Ran 13 crystals of two elements in SevenNet with SevenNet-0. The table lists the resulting formation energy, density and mean nearest-neighbour distance. Mean atomic mass is not a calculated result. It follows from the formula.

| crystal | structure | mean atomic mass (u) | formation energy (eV/atom) | density (g/cm³) | mean nearest-neighbour distance (Å) |
|---|---|---|---|---|---|
| Si3N4 | P31c | 20 | -1.15 | 3.12 | 1.739 |
| NbS2 | rutile | 52 | -0.81 | 4.15 | 2.441 |
| Co2Si3 | P-4c2 | 40 | -0.40 | 5.47 | 2.240 |
| WSi2 | P6_222 | 80 | -0.38 | 9.72 | 2.574 |
| NbMo | CsCl type | 94 | -0.22 | 9.21 | 2.807 |
| TaRu3 | Cu3Au type | 121 | -0.20 | 13.49 | 2.762 |
| FeAs4 | C2/c | 71 | -0.17 | 6.44 | 2.309 |
| InAu3 | Pmmn | 176 | -0.13 | 15.40 | 2.970 |
| V3Au | Pm-3n | 87 | -0.04 | 9.99 | 2.512 |
| Ni3Pt | Pmmm | 93 | -0.03 | 12.68 | 2.484 |
| Si3Ge | Cm | 39 | -0.01 | 3.08 | 2.379 |
| WGe2 | P6_222 | 110 | 0.01 | 11.84 | 2.669 |
| CuRu | P4/mmm | 82 | 0.29 | 10.36 | 2.589 |

InAu3 has the highest density in the table, 15.40 g/cm³. Si3Ge has the lowest, 3.08 g/cm³. Where the mean atomic mass is higher, the density is mostly higher as well. NbMo is an exception with respect to CuRu. Its mean atomic mass is higher (94 u against 82 u), but its density is lower (9.21 g/cm³ against 10.36 g/cm³). The atoms of NbMo take up more room than those of CuRu: 17.0 Å³ against 13.2 Å³ per atom. That is why NbMo is less dense even with heavier atoms. Density is mean atomic mass over volume per atom. Of these crystals, 4 contain silicon. Their densities average 5.35 g/cm³, against 10.40 g/cm³ for the others.